Point defects in crystals that contain silicon compared by defect formation energy and gap between filled and empty levels

The table below holds calculated values of defect formation energy and gap between filled and empty levels for 7 point defects in crystals that contain silicon. All of them come from rev-vdW-DF2 runs in VASP.

| crystal | crystal structure | defect | defect formation energy (eV) | gap between filled and empty levels (eV) |
|---|---|---|---|---|
| GeSiC2 | R3m | Si vacancy, cell of 27 atoms | 3.801 | 0.10 |
| SiS2 | Ibam | S vacancy, cell of 35 atoms | 2.541 | 2.51 |
| SiO2 | I4/mcm | Si interstitial, cell of 25 atoms | 3.811 | 2.08 |
| SiC | P-6m2 | Si-on-C antisite (site 1 of 2), cell of 36 atoms | 2.492 | 1.10 |
| SiGeO4 | P-4m2 | O vacancy (next to 2 Ge), cell of 23 atoms | 3.262 | 1.52 |
| CrSiTe3 | R-3 | C interstitial, cell of 31 atoms | 2.547 | 0.17 |
| SiSe2 | Ibam | Se vacancy, +1.5% biaxial strain in the (100) plane, cell of 35 atoms | 2.078 | 1.48 |

Sorting by the defect formation energy leaves the gap between filled and empty levels without any clear pattern.

The defect energies are for neutral defects, with atoms exchanged with the pure elements.